## Computed values for crystals that contain germanium: mean nearest-neighbour distance and formation energy

The table below gives the mean nearest-neighbour distance and formation energy of 9 crystals that contain germanium, calculated with PBE in VASP. Unlike the other values, the mean atomic mass is fixed by the formula and was not calculated.

```
crystal             mean nearest-neighbour distance (Å)  formation energy (eV/atom)  mean atomic mass (u)
Ge2Sn4Te5Se (P3m1)                                2.982                      -0.234                 111.4
HfSiGeSe6 (P2)                                    2.359                      -0.356                  83.7
GePbC2 (P6_3mc)                                   2.067                       1.051                  76.0
Si6Ge2Sn3C (Cm)                                   2.321                       0.299                  56.8
ZrTi3Si2Ge2 (Pmm2)                                2.645                      -0.481                  54.5
SiGeSn2S8 (Pmmm)                                  2.421                      -0.098                  49.6
Si6Ge5C (Cm)                                      2.262                       0.174                  45.3
Ti2Si3Ge (C2)                                     2.569                      -0.501                  42.1
Si3Ge3C2 (R3m)                                    2.122                       0.453                  40.8
```

Where the mean nearest-neighbour distance is larger, the formation energy is generally lower. Compare Ge2Sn4Te5Se with Ti2Si3Ge: the mean nearest-neighbour distance is 2.982 Å for Ge2Sn4Te5Se and 2.569 Å for Ti2Si3Ge, so larger for Ge2Sn4Te5Se, whereas the formation energy of Ge2Sn4Te5Se, -0.234 eV/atom, is higher than that of Ti2Si3Ge, -0.501 eV/atom. These results say nothing about whether each crystal can be synthesised, and some of the structures exist only in theory.